Below are maximum zone-centre phonon frequency without LO shift and minimum optical phonon frequency for 11 crystals that contain hafnium. They come from calculations with SevenNet-0, carried out in SevenNet 0.13.0.

| crystal | structure | max. phonon at Γ, no LO shift (cm⁻¹) | min. optical phonon at Γ (cm⁻¹) |
|---|---|---|---|
| HfTaSnO6 | Imm2 | 592.3 | −168 |
| HfCdCu2O4 | I4mm | 510.0 | −132 |
| Sr2ZrHfS6 | P-3m1 | 372.5 | −127 |
| BaSrHf2O6 | R3m | 808.6 | −105 |
| ZrHf2SnO8 | I-42m | 685.4 | −43 |
| SrHfO3 | cubic perovskite | 553.1 | −29 |
| Hf2P | P-62m | 378.5 | 52 |
| Hf2Pd | I4/mmm | 152.7 | 83 |
| HfNF | Pmn2_1 | 812.3 | 89 |
| HfTi2N3 | Immm | 500.1 | 128 |
| HfNbB2 | R-3m | 581.4 | 151 |

Of all entries, HfNF shows the highest maximum zone-centre phonon frequency without LO shift (812.3 cm⁻¹) and Hf2Pd the lowest (152.7 cm⁻¹). Knowing the minimum optical phonon frequency of a crystal here says little about its maximum zone-centre phonon frequency without LO shift.

When the table shows a phonon frequency below zero, it should be read as imaginary. That points to a structure that is not stable as it stands in this form.